## Computed density and formation energy for a set of crystals that contain silver

This table gives calculated density and formation energy for 8 crystals that contain silver. The method is LDA, and the program is ABINIT.

| crystal | structure | density (g/cm³) | formation energy (eV/atom) |
|---|---|---|---|
| AgIr3 | P4/mmm | 19.8 | 0.21 |
| ZnAgSb | half-Heusler | 7.9 | 0.09 |
| Mg4TlAg3 | Im-3m | 7.2 | -0.20 |
| MgAgP | half-Heusler | 5.1 | -0.21 |
| MgAgSb | half-Heusler | 6.4 | -0.27 |
| Al2NiAg | Heusler | 6.9 | -0.32 |
| Li2AgGe | F-43m | 5.7 | -0.38 |
| LiAgS | half-Heusler | 4.9 | -0.75 |

There is a tendency for the formation energy to be higher in crystals whose density is higher. Compare Al2NiAg with MgAgP: a higher density for Al2NiAg (6.9 g/cm³ against 5.1 g/cm³) comes with a lower formation energy (-0.32 eV/atom against -0.21 eV/atom). The density ranges from 4.9 g/cm³ for LiAgS to 19.8 g/cm³ for AgIr3.